### Gap between filled and empty levels and maximum atomic spin moment of point defects in crystals that contain oxygen: calculated values

Listed below are 8 point defects in crystals that contain oxygen together with their gap between filled and empty levels and maximum atomic spin moment. These quantities were computed with PBEsol+D3, and the calculations were run in SIESTA. Prior to these calculations, the structures were relaxed with r2SCAN.

```
crystal   crystal structure                                      defect  gap between filled and empty levels (eV)  max. spin moment of an atom (μB)
Li2SiO3              Cmc2_1                Li vacancy, cell of 47 atoms                                       0.0                              0.20
LaGaO3                 R-3c                Ga vacancy, cell of 29 atoms                                       0.0                              0.40
ZnCdO2                 P3m1                   N-doped, cell of 32 atoms                                       0.0                              0.42
In2O3                  R-3c                                    12.5% Cd                                       0.0                              0.16
Na7Al3O8                P-1  Al vacancy (site 1 of 3), cell of 35 atoms                                       0.1                              0.88
Li2O                   Pnma                                     6.25% P                                       0.3                              0.51
SbAsO4                    –            N-doped, sheet, cell of 24 atoms                                       1.0                              0.73
RbMgBO3            P6_3/mmc                  Si-doped, cell of 36 atoms                                       1.2                              0.50
```

Crystals with a larger gap between filled and empty levels generally have a larger maximum atomic spin moment as well, although the relation is not strict. Si-doped RbMgBO3 and the Al vacancy in Na7Al3O8 do not follow the tendency. The gap between filled and empty levels is 1.2 eV for Si-doped RbMgBO3 and 0.1 eV for the Al vacancy in Na7Al3O8, so larger for Si-doped RbMgBO3, while the maximum atomic spin moment of Si-doped RbMgBO3 (0.50 μB) is smaller than that of the Al vacancy in Na7Al3O8 (0.88 μB). The maximum atomic spin moment ranges from 0.16 μB for In2O3 with 12.5% Cd to 0.88 μB for the Al vacancy in Na7Al3O8.